Crystals of two elements: volume per atom, band gap and formation energy

Tabulated are calculated volume per atom, band gap and formation energy (r2SCAN+D3(BJ), VASP) for 14 crystals of two elements. Mean atomic masses are taken from the formulas rather than computed.

\begin{tabular}{lrrrr}
\hline
crystal & volume per atom (Å³) & mean atomic mass (u) & band gap (eV) & formation energy (eV/atom) \\
\hline
Bi8Te9 (R-3m) & 34.94 & 166 & 0.0 & -0.24 \\
PbSb (P4/mmm) & 30.68 & 164 & 0.0 & 0.08 \\
ZrI4 (P2/c) & 41.36 & 120 & 2.1 & -1.36 \\
NbTe2 (C2/m) & 26.31 & 116 & 0.0 & -0.54 \\
VTe4 (C2/c) & 28.93 & 112 & 0.0 & -0.15 \\
BiBr3 (C2/m) & 35.69 & 112 & 3.1 & -1.03 \\
CdSe (P6\_3/mmc) & 27.10 & 96 & 0.7 & -0.63 \\
As4Se3 (R-3m) & 22.83 & 77 & 0.0 & -0.06 \\
GaSe (rock salt) & 20.04 & 74 & 0.0 & -0.41 \\
TiSe5 (Cmcm) & 24.14 & 74 & 0.0 & -0.64 \\
SbP5 (Cm) & 21.46 & 46 & 0.4 & 0.09 \\
GeS2 (Pa-3) & 17.54 & 46 & 0.0 & -0.04 \\
MoO2 (fluorite) & 9.92 & 43 & 1.3 & -2.04 \\
GeO2 (P6\_222) & 16.30 & 35 & 4.0 & -1.72 \\
\hline
\end{tabular}

Among these crystals, ZrI4 shows the largest volume per atom and MoO2 the smallest, with 41.36 Å³ and 9.92 Å³. Where the volume per atom is larger, the mean atomic mass is usually higher too. The trend does not hold for ZrI4 and Bi8Te9: with a larger volume per atom (41.36 Å³ against 34.94 Å³), ZrI4 has a lower mean atomic mass (120 u against 166 u).